Below are 14 films with (11-20) faces that contain selenium. Their band gap and surface energy come from calculations with PBE in CP2K.

\begin{tabular}{lrrrr}
\hline
crystal & crystal structure & film & band gap (eV) & surface energy (J/m²) \\
\hline
ZrHfSe4(11-20) & R-3m & 5.0 Å & 0.000 & -0.13 \\
GaSe(11-20) & NiAs type & 7.7 Å & 0.639 & 0.08 \\
Ni2SeS(11-20) & P-6m2 & 3.6 Å & 0.000 & 0.11 \\
CdHgSeS(11-20) & R3m & 8.6 Å & 1.115 & 0.21 \\
SnSe2(11-20) & P6\_222 & 10.0 Å & 0.000 & 0.22 \\
Ge2SnTe2Se(11-20) & P3m1 & 8.4 Å & 0.740 & 0.24 \\
Zn2SeS(11-20) & R3m & 3.9 Å & 2.771 & 0.26 \\
SnPb4Te2Se3(11-20) & R3m & 6.7 Å & 0.575 & 0.36 \\
MgCdSeS(11-20) & R3m & 8.4 Å & 2.170 & 0.39 \\
Sn2SeS(11-20) & R-3m & 6.3 Å & 0.000 & 0.49 \\
MgPbSeS(11-20) & R3m & 6.1 Å & 0.770 & 0.54 \\
CoPdSeO(11-20) & R3m & 6.3 Å & 0.000 & 0.54 \\
PdTeSe(11-20) & P3m1 & 5.9 Å & 0.000 & 0.55 \\
Sc2SeC(11-20) & R3m & 7.6 Å & 0.983 & 0.66 \\
\hline
\end{tabular}

The band gap does not tell us much about the surface energy in this table. There is no clear pattern.